# Crystals that contain hydrogen: minimum direct gaps

We calculate the minimum direct gaps of 13 crystals that contain hydrogen with PBEsol, using CP2K, and collect the results in the table below. Only the mean atomic mass derives from the formula itself, not from the calculations.

```
crystal	mean atomic mass (u)	minimum direct gap (eV)
SrGaGeH (P3m1)	58	0.35
CaGaGeH (P3m1)	46	0.79
Cs2ScInH6 (Fm-3m)	43	1.03
Cs2AlInH6 (Fm-3m)	41	1.13
LiMgHBr2 (P2/m)	38	3.92
HgSiH2O4 (Pmc2_1)	37	0.73
RbPTeH2O3 (Cm)	37	2.71
RbHClF (Ima2)	35	5.03
CaGaSiH (P3m1)	35	1.23
Na2PtH6 (Fm-3m)	27	4.36
KHClF (Ima2)	24	5.14
AlHO2 (Pnma)	15	5.90
CaLiH3 (cubic perovskite)	10	2.24
```

The minimum direct gap ranges from 0.35 eV for SrGaGeH to 5.90 eV for AlHO2. In most cases, the crystal with the larger minimum direct gap has the lower mean atomic mass.

The tendency does not hold for RbHClF and CaLiH3. With a minimum direct gap of 5.03 eV, RbHClF exceeds CaLiH3 (2.24 eV) in this respect, but its mean atomic mass of 35 u is higher than that of CaLiH3, which is 10 u. Averaged over the 3 crystals that contain gallium, the minimum direct gap is 0.79 eV, compared with 3.22 eV for the rest.